Density and maximum zone-centre phonon frequency without LO shift for a set of crystals that contain molybdenum

For 9 crystals that contain molybdenum, density and maximum zone-centre phonon frequency without LO shift were calculated with VASP at the PBE+D3(BJ) level, and the results are collected below. Mean atomic masses were taken from the formulas, not from the calculations.

```
crystal     structure  density (g/cm³)  mean atomic mass (u)  max. phonon at Γ, no LO shift (cm⁻¹)
W3MoTe2Se6       Pmm2            9.072                114.71                                   331
MoAs2          I4/mmm            8.672                 81.93                                   230
WMoTeSe3         P3m1            8.553                107.38                                   343
Mo2TeSe3         P3m1            7.416                 92.74                                   343
WMoS2O2         P-6m2            7.270                 62.65                                   663
W2Mo2SeS7          Pm            6.782                 71.91                                   445
Mo2Se3S          P3m1            6.685                 76.81                                   432
MoSeS           P-6m2            6.212                 68.99                                   455
Mo2TeS3          P3m1            6.131                 69.28                                   451
```

At 663 cm⁻¹, the maximum zone-centre phonon frequency without LO shift of WMoS2O2 is the highest in the set, while MoAs2 comes lowest with 230 cm⁻¹. Looking across the table, mean atomic mass tends to fall as maximum zone-centre phonon frequency without LO shift rises, although the trend is not strict. For WMoTeSe3 and MoAs2, things go the other way: WMoTeSe3 leads in maximum zone-centre phonon frequency without LO shift with 343 cm⁻¹ against 230 cm⁻¹, but its mean atomic mass is higher, at 107.38 u compared with 81.93 u.